Here are 6 crystals of space group P-3m1 with their volume per atom and density. None of these numbers were measured. They come from PBE calculations run in the unnamed code. The mean atomic mass is simply worked out from the chemical formula, not from the calculations.

| crystal | mean atomic mass (u) | volume per atom (Å³) | density (g/cm³) |
|---|---|---|---|
| AlH2 | 10 | 8.3 | 1.9 |
| Mg4Ge3N | 41 | 17.5 | 3.9 |
| MgCd5O6 | 57 | 12.9 | 7.3 |
| La2HfO2 | 98 | 24.2 | 6.7 |
| PbTe | 167 | 35.7 | 7.8 |
| Pb8H | 184 | 29.0 | 10.6 |

The volume per atom and the mean atomic mass tend to rise together. Where the volume per atom is larger, the mean atomic mass is usually higher too. Mg4Ge3N and MgCd5O6 go against the trend. The volume per atom is 17.5 Å³ for Mg4Ge3N and 12.9 Å³ for MgCd5O6. But the mean atomic mass is 41 u for Mg4Ge3N and 57 u for MgCd5O6, so it is lower for Mg4Ge3N.